**Crystals of space group R32, with calculated density and maximum zone-centre phonon frequency without LO shift**

Each row holds one of 10 crystals of space group R32. The columns give the density and maximum zone-centre phonon frequency without LO shift, calculated with CHGNet 0.3.0 in the chgnet package.

| crystal | density (g/cm³) | max. phonon at Γ, no LO shift (cm⁻¹) |
|---|---|---|
| SrZrFe2O6 | 5.42 | 584 |
| LaSc2SbO6 | 5.60 | 653 |
| LaAl2SbO6 | 6.17 | 679 |
| LaSc2BiO6 | 6.61 | 652 |
| LaTi2BiO6 | 7.19 | 531 |
| Ni3Se2 | 7.29 | 197 |
| LaRu2SbO6 | 7.50 | 530 |
| TaInO3 | 7.52 | 617 |
| LaRu2BiO6 | 8.48 | 389 |
| Au5Sn | 16.00 | 59 |

The highest density in the table belongs to Au5Sn, at 16.00 g/cm³. The lowest belongs to SrZrFe2O6, at 5.42 g/cm³. A higher maximum zone-centre phonon frequency without LO shift tends to go with a lower density. The rule does not hold for every pair. LaAl2SbO6 and SrZrFe2O6 form an exception. The maximum zone-centre phonon frequency without LO shift of LaAl2SbO6 is 679 cm⁻¹, against 584 cm⁻¹ for SrZrFe2O6. The density of LaAl2SbO6 is 6.17 g/cm³, which is higher than the 5.42 g/cm³ of SrZrFe2O6.